Maximum atomic spin moments across crystals of four elements

We calculated the maximum atomic spin moments for 10 crystals of four elements, using RPBE in GPAW, and collected the results in the table that follows. Before any of this, the structures had been relaxed with a different method, PBE. Keep in mind that the mean atomic mass is fixed by the formula and isn't calculated.

| crystal | structure | max. spin moment of an atom (μB) | mean atomic mass (u) |
|---|---|---|---|
| La3TiAl2O9 | P-3m1 | 0.56 | 44 |
| MnCoPd3Pt3 | P-4m2 | 3.78 | 127 |
| TaMoSb2O8 | I-4 | 0.69 | 54 |
| Hf2CoNi3Si4 | C222 | 0.60 | 70 |
| La2AlFeO6 | P4/mmm | 3.08 | 46 |
| CoPbSO | Cmcm | 2.33 | 79 |
| MnFe2CoB4 | Pm | 1.54 | 34 |
| Ba2MnSnO6 | P-3m1 | 2.76 | 54 |
| Na2Li4MnCl8 | I4/mmm | 4.36 | 27 |
| Fe2NiCuPt4 | P4/mmm | 3.17 | 127 |

Knowing the maximum atomic spin moment of a crystal here doesn't tell you much about its mean atomic mass, since the two aren't related in any obvious way. The mean maximum atomic spin moment is 3.11 μB for the 4 crystals that contain manganese and 1.74 μB for all the rest. Na2Li4MnCl8 comes out with the largest maximum atomic spin moment in the table, 4.36 μB, while La3TiAl2O9 has the smallest, 0.56 μB.